### Results for point defects in crystals that contain platinum: distance to the site's neighbours and density of states near the Fermi level

Calculations with SCAN in VASP 6.6.1 give the distance to the site's neighbours and density of states near the Fermi level of 14 point defects in crystals that contain platinum, collected in the table.

```
crystal	crystal structure	defect	mean distance to neighbours (Å)	DOS within 0.4 eV of the Fermi level (states/eV per atom)
Ti3Pt	Pm-3n	Hf-doped, cell of 32 atoms	2.933	1.057
Co3Ni4Pt	P4/mmm	25% Cu	2.571	0.854
Co2NiPt	P3m1	25% Fe	2.589	0.708
LaPt5	P6/mmm	10% Cu	2.601	0.596
BaPt5	P6/mmm	25% La, −1.5% biaxial strain in the (0001) plane	3.355	0.582
ZnAlPt6	P4/mmm	Ge-doped, cell of 32 atoms	2.736	0.556
MnFe2Ni6Pt3	Pmm2	16.7% Li	2.594	0.517
LiPt2Sn	P6_3/mmc	Ni-doped, cell of 32 atoms	2.995	0.462
Al4Ni3Pt	P4/mmm	16.7% Ag	2.567	0.348
PtSi	Pnma	25% Cu	2.606	0.263
Ni2PtIrSi4	Pm	25% Pd, −1% biaxial strain in the (100) plane	2.612	0.250
HgPt2Se3	P-3m1	25% Au	2.619	0.244
PdPtSi2	Pmc2_1	25% Ge	2.638	0.242
LuPtBi	half-Heusler	12.5% Ni	2.782	0.065
```

The distance to the site's neighbours spans from 2.567 Å for Al4Ni3Pt with 16.7% Ag to 3.355 Å for BaPt5 with 25% La. The density of states near the Fermi level varies without a discernible dependence on the distance to the site's neighbours.

Averaged over the 5 crystals that contain nickel, the distance to the site's neighbours is 2.587 Å. The remaining crystals average 2.807 Å. Although Co2NiPt with 25% Fe and PtSi with 25% Cu share almost the same distance to the site's neighbours (2.589 Å, 2.606 Å), their densities of states near the Fermi level differ clearly, at 0.708 states/eV per atom and 0.263 states/eV per atom.